### Calculated elastic constant C12, Young's modulus, Poisson's ratio and minimum optical phonon frequency for crystals that contain carbon

The table below lists the elastic constant C12, Young's modulus, Poisson's ratio and minimum optical phonon frequency of 12 crystals that contain carbon, all calculated with MACE-MPA-0 in MACE.

```
crystal              C12 (GPa)  Young's modulus (GPa)  Poisson's ratio  min. optical phonon at Γ (cm⁻¹)
SnC7 (P-43m)               164                  308.2           0.2610                            235.8
SrC2 (I4/mmm)               52                   51.7           0.3632                            198.5
HfNbC2 (P4/mmm)            213                  485.1           0.2312                            158.2
Al2Fe6C (P4/mmm)            93                  241.2           0.2993                            157.4
Hf5CN4 (I4/m)              175                  412.8           0.2647                            110.5
WMoSiC (P3m1)              159                  229.5           0.3352                            101.8
LaNdB4C4 (P4/m)            231                  259.1           0.2827                            101.0
Si6SnC (P-42m)              71                   70.1           0.3420                             95.7
TaWMo2C4 (P3m1)            257                  402.1           0.3282                             87.9
TiNb3SiC3 (P3m1)           151                  305.0           0.2731                             55.8
Ta2Al3C4 (P6_3/mmc)        188                  319.6           0.2744                             42.0
ZrVSiC (P4/mmm)            160                  164.5           0.2783                           −164.1
```

SnC7 has the highest minimum optical phonon frequency in the table, at 235.8 cm⁻¹, and ZrVSiC has the lowest minimum optical phonon frequency, at −164.1 cm⁻¹. In this table the elastic constant C12 and the minimum optical phonon frequency show no clear relation to each other.

With nearly equal elastic constant C12 (159 GPa and 160 GPa), WMoSiC and ZrVSiC still end up with quite different values of the minimum optical phonon frequency, 101.8 cm⁻¹ and −164.1 cm⁻¹. For the 4 crystals that contain silicon, the minimum optical phonon frequency averages 22.3 cm⁻¹, compared with 136.4 cm⁻¹ for all the others. A word on the phonon table for those new to it: negative frequencies are how imaginary ones are written, and any structure that has them is not stable in this form.